**Table of elastic constant C11, minimum optical phonon frequency, shear modulus and mean nearest-neighbour distance for crystals that contain magnesium**

Listed below are 12 crystals that contain magnesium with their elastic constant C11, minimum optical phonon frequency, shear modulus and mean nearest-neighbour distance, all calculated with MACE-MPA-0 using MACE.

| crystal | structure | C11 (GPa) | min. optical phonon at Γ (cm⁻¹) | shear modulus (GPa) | mean nearest-neighbour distance (Å) |
|---|---|---|---|---|---|
| Mg3Si2GeN6 | P31m | 209.9 | 154 | 44.90 | 1.81 |
| Mg3MnZn2O6 | P3m1 | 185.4 | 56 | 39.39 | 2.00 |
| MgSn2PbO6 | R3 | 226.8 | 90 | 46.54 | 2.13 |
| Mg3Zn2O5 | R-3m | 292.1 | 89 | 81.27 | 2.13 |
| MgTaO3 | cubic perovskite | 408.3 | -206 | 49.92 | 2.16 |
| BaCaMg2O4 | P4/mmm | 197.4 | -171 | 36.62 | 2.20 |
| MgZn4SeS4 | R3m | 103.2 | 43 | 27.37 | 2.39 |
| MgCd4S5 | R3m | 73.0 | 28 | 14.82 | 2.54 |
| Mg2CdSnS4 | P4/mmm | 101.3 | -36 | 27.99 | 2.67 |
| MgZn2CdTe4 | P-4m2 | 64.3 | 35 | 15.14 | 2.74 |
| MgIn2SbP | P6_3mc | 60.6 | 24 | 14.58 | 2.77 |
| MgSnPb4Te6 | P-3m1 | 62.5 | 24 | 20.50 | 3.20 |

Of all entries, Mg3Zn2O5 has the highest shear modulus (81.27 GPa) and MgIn2SbP the lowest shear modulus (14.58 GPa). The shear modulus and the elastic constant C11 tend to rise together across the table. MgSnPb4Te6 and MgCd4S5 are one exception to this tendency: MgSnPb4Te6 has the higher shear modulus (20.50 GPa against 14.82 GPa), yet its elastic constant C11 is lower (62.5 GPa against 73.0 GPa). Crystals that contain oxygen, 5 in number, have a mean shear modulus of 50.75 GPa, while the rest average 23.61 GPa. Any negative entry in the phonon table represents an imaginary frequency. This signals that the structure is not stable in the form considered.